Entries: 11 films with (11-20) faces. Columns: electron affinity, ionisation energy and band gap, as calculated with r2SCAN+D4 in VASP. Before these runs, all structures were relaxed using r2SCAN.

| crystal | crystal structure | film | electron affinity (eV) | ionisation energy (eV) | band gap (eV) |
|---|---|---|---|---|---|
| SbAs(11-20) | R3m | 6.1 Å | 4.528 | 5.07 | 0.54 |
| SrZn2N2(11-20) | P-3m1 | 7.1 Å | 2.809 | 3.44 | 0.63 |
| Ga2AsN(11-20) | P3m1 | 7.1 Å | 4.304 | 5.18 | 0.88 |
| Hg2TeS(11-20) | R3m | 8.8 Å | 4.401 | 5.39 | 0.99 |
| Cs2O(11-20) | R-3m | 6.2 Å | 1.210 | 2.31 | 1.10 |
| MgS2(11-20) | R-3m | 5.9 Å | 3.557 | 5.00 | 1.44 |
| GaAs(11-20) | wurtzite | 10.2 Å | 3.785 | 5.35 | 1.57 |
| GaInP2(11-20) | P3m1 | 8.0 Å | 3.680 | 5.65 | 1.97 |
| SiC(11-20) | wurtzite | 9.2 Å, H-capped | 2.013 | 5.26 | 3.25 |
| MgTe(11-20) | wurtzite | 13.8 Å | 2.876 | 6.16 | 3.28 |
| BaMgC2O6(11-20) | R-3m | 10.1 Å | 2.434 | 6.88 | 4.44 |

Where the band gap is larger, the ionisation energy is higher in most cases. Not every pair follows this. For Cs2O(11-20) the band gap is 1.10 eV, for SbAs(11-20) it is 0.54 eV, yet the ionisation energy of Cs2O(11-20), at 2.31 eV, is lower than the 5.07 eV of SbAs(11-20).

Mean band gap: 3.05 eV for the 3 crystals that contain magnesium, 1.37 eV for the rest. The band gap is largest for BaMgC2O6(11-20) and smallest for SbAs(11-20), at 4.44 eV and 0.54 eV.